## Computed elastic constant C33 and band gap across crystals that contain sulfur

The elastic constant C33 and band gap of 11 crystals that contain sulfur follow, all computed in VASP with r2SCAN+rVV10.

```
crystal    structure  C33 (GPa)  band gap (eV)
WSnSe2S2        P3m1         38            0.0
LaHS          P4/nmm         96            0.3
PtSnSe2S2       P3m1         28            0.6
LuHS          P4/nmm        142            0.7
PtS2       CdI2 type         24            0.8
Hf2Se3S        P-3m1         36            0.9
HfSeS           P3m1         37            1.0
PtS2          P6_3mc         34            1.1
Cd4Se3S         P3m1         86            1.1
Al4Se3S         P3m1         28            1.5
Mg2SeS         P-4m2         69            3.4
```

The highest elastic constant C33 belongs to LuHS (142 GPa), the lowest to PtS2 (CdI2 type) (24 GPa). No clear trend links band gap to elastic constant C33 in this table.